Defect formation energy and outward shift of the neighbours of point defects in crystals that contain copper

Calculated values of defect formation energy and outward shift of the neighbours are reported here for 15 point defects in crystals that contain copper. They were obtained with VASP at the PBE level.

```
crystal,crystal structure,defect,defect formation energy (eV),mean outward shift of neighbours (Å)
GaCuO2,P6_3/mmc,"Ga vacancy, −1% biaxial strain in the (0001) plane, cell of 31 atoms",6.604,0.12
Al4InCuS8,R3m,"Cu-on-S antisite (next to 2 Al, 1 Cu and 1 In), cell of 28 atoms",3.160,-0.06
CaCu2O3,Pmmn,"O vacancy (4-fold site), cell of 23 atoms",2.654,-0.10
Al4CuRh,I422,"Al vacancy, cell of 23 atoms",1.563,-0.02
CuPd,CsCl type,"Cu vacancy, cell of 31 atoms",1.391,-0.06
Ta2Nb2Al10CuAg,I4/mmm,"Nb vacancy, cell of 31 atoms",1.384,0.08
Al5CuWMo,P4/mmm,"Mo-on-Al antisite (next to 8 Al and 4 W), cell of 32 atoms",1.291,0.00
Al3Cu2,P-3m1,"Al-on-Cu antisite, cell of 30 atoms",1.247,0.05
SrCuSb,P6_3/mmc,"Sb-on-Cu antisite, cell of 24 atoms",1.030,0.33
AlCu3,P4/mmm,"Cu-on-Al antisite, cell of 32 atoms",0.948,-0.01
Al2Cu,I4/mcm,"Cu-on-Al antisite, cell of 24 atoms",0.939,-0.02
BaYCu2O5,P4/mmm,"O vacancy (site 2 of 2), cell of 35 atoms",0.743,0.19
Cu2O,Pn-3m,"Cu vacancy, cell of 23 atoms",-0.133,-0.08
Al2CuRu,P4/mmm,"Ru-on-Cu antisite, cell of 32 atoms",-1.126,-0.02
Al4CuRu,P4/mmm,"Ru-on-Cu antisite, cell of 24 atoms",-1.541,0.00
```

Across the table, the outward shift of the neighbours is largest for the Sb-on-Cu antisite in SrCuSb (0.33 Å) and smallest for the O vacancy in CaCu2O3 (-0.10 Å). For the crystals considered here, knowing the defect formation energy gives little indication of the outward shift of the neighbours.